### Table of work function, surface energy, band gap and mean nearest-neighbour distance for films that contain magnesium

The table lists work function, surface energy, band gap and mean nearest-neighbour distance for 11 films that contain magnesium, calculated with PBEsol in the unnamed code.

| crystal | crystal structure | film | work function (eV) | surface energy (J/m²) | band gap (eV) | mean nearest-neighbour distance (Å) |
|---|---|---|---|---|---|---|
| MgPd2Pt5(100) | I4/mmm | 9.7 Å | 5.24 | 2.153 | 0.0 | 2.70 |
| Mg3Zn2O5(100) | C2/m | 4.3 Å | 5.23 | 2.609 | 0.0 | 1.89 |
| MgNb2S4(100) | Pnnm | 14.3 Å | 4.64 | 1.672 | 0.0 | 2.45 |
| MgNbPt2(110) | P4/mmm | 4.0 Å | 4.36 | 2.103 | 0.0 | 2.69 |
| Mg4NiO5(100) | C2/m | 4.3 Å | 4.29 | 3.075 | 0.0 | 1.91 |
| MgMnMo2N4(11-20) | P-3m1 | 7.1 Å | 4.10 | 2.921 | 0.0 | 2.02 |
| MgAl5(010) | C2/m | 4.4 Å | 4.07 | 1.043 | 0.0 | 2.81 |
| Li2Mg4CoAu(11-20) | R-3m | 9.0 Å | 3.88 | 1.013 | 0.0 | 2.66 |
| Mg2Si(311) | antifluorite | 11.4 Å | 3.65 | 1.239 | 0.0 | 2.61 |
| BaMgAgGe2(100) | I-4m2 | 4.5 Å | 2.93 | 0.857 | 0.0 | 2.72 |
| Mg4VO5(001) | I4/m | 6.4 Å | 2.22 | 1.054 | 0.0 | 2.10 |

Mg4NiO5(100) has the highest surface energy (3.075 J/m²), BaMgAgGe2(100) the lowest surface energy (0.857 J/m²). On the whole, the mean nearest-neighbour distance is smaller where the surface energy is higher. Compared with Mg4VO5(001), MgPd2Pt5(100) has the higher surface energy (2.153 J/m² against 1.054 J/m²), yet its mean nearest-neighbour distance of 2.70 Å is larger than the 2.10 Å of Mg4VO5(001). For MgAl5(010) the surface energy is 1.043 J/m² and the mean nearest-neighbour distance 2.81 Å, for Mg4VO5(001) they are 1.054 J/m² and 2.10 Å. Similar surface energy, clearly different mean nearest-neighbour distance.